**Distance to the site's neighbours and change in volume per atom of point defects in crystals that contain oxygen**

Data: distance to the site's neighbours and change in volume per atom of 8 point defects in crystals that contain oxygen, each value calculated in SIESTA with WC.

| crystal | crystal structure | defect | mean distance to neighbours (Å) | change in volume (%) |
|---|---|---|---|---|
| Mg3ZnO4 | Cm | 8.33% Al, −1.5% biaxial strain in the (11-20) plane | 1.8163 | 0.06 |
| SrNi4O8 | R-3m | 25% Co | 1.8793 | −2.83 |
| MgZnO2 | Pmc2_1 | 25% Ga | 1.9311 | 2.21 |
| Ta3VO10 | Pm | 10% N | 1.9745 | 0.97 |
| ZnO | zinc blende | 6.25% H | 1.9827 | −0.03 |
| LiNbO3 | R3c | 25% Ru | 2.1038 | 0.09 |
| HfSnO4 | Cmmm | 25% F, +3% biaxial strain in the (001) plane | 2.2461 | 6.76 |
| Mg3Zn2O5 | Immm | 10% As | 2.5254 | 13.24 |

The change in volume per atom ranges from −2.83 % for SrNi4O8 with 25% Co to 13.24 % for Mg3Zn2O5 with 10% As. The change in volume per atom and the distance to the site's neighbours tend to rise together. An exception: MgZnO2 with 25% Ga, with a larger change in volume per atom than ZnO with 6.25% H (2.21 % against −0.03 %), has a distance to the site's neighbours of 1.9311 Å, which is smaller than the 1.9827 Å of ZnO with 6.25% H.